### Results for crystals that contain molybdenum: band gaps

Using VASP with rVV10, I calculated the band gaps of 8 crystals that contain molybdenum, and these are the values. Before these calculations, the structures were relaxed with PBE+D3(BJ). Unlike the other columns, the mean atomic mass follows directly from the formula.

| crystal | band gap (eV) | mean atomic mass (u) |
|---|---|---|
| VWMo2S3O5 (Cm) | 0.000 | 50 |
| NbWMo2S8 (P-6m2) | 0.000 | 60 |
| NbW2MoS8 (P-6m2) | 0.000 | 68 |
| MoSeS (R3m) | 0.644 | 69 |
| MoSbF (P-6m2) | 0.000 | 79 |
| Mo4Te2Se3S3 (P3m1) | 0.244 | 81 |
| MoSe2 (P6_3/mmc) | 0.677 | 85 |
| MoTeSe (R3m) | 0.530 | 101 |

In general, where the band gap is larger, the mean atomic mass tends to be higher too. Compared with Mo4Te2Se3S3, MoSeS has a larger band gap (0.644 eV against 0.244 eV) and still a mean atomic mass that is lower (69 u against 81 u). Averaged over the 4 crystals that contain selenium, the band gap is 0.524 eV, against 0.000 eV for the rest.